## Crystals that contain vanadium: degrees of spin polarisation near the Fermi level

The table holds 11 crystals that contain vanadium. It lists their degrees of spin polarisation near the Fermi level. GPAW was used to compute these with r2SCAN. Before these calculations, the structures had been relaxed with PBE. Unlike the other values, the mean atomic mass is not computed. It comes from the formula alone.

| crystal | structure | mean atomic mass (u) | degree of spin polarisation (%) |
|---|---|---|---|
| VAu4 | I4/m | 168 | 49.8 |
| HfV | CsCl type | 115 | 57.3 |
| VAg3 | Cu3Au type | 94 | 19.3 |
| V6AuSi | Pm-3 | 66 | 3.9 |
| VSe | NiAs type | 65 | 10.4 |
| Li2VTe2 | P-4m2 | 64 | 100.0 |
| V3Ga | Pm-3n | 56 | 43.8 |
| BaV2C2 | P4mm | 53 | 13.1 |
| TaVO4 | Cmmm | 49 | 99.9 |
| Li2VSe2 | P-4m2 | 45 | 100.0 |
| V2S5 | Cmmm | 37 | 39.1 |

The degree of spin polarisation near the Fermi level and the mean atomic mass seem unrelated in this set.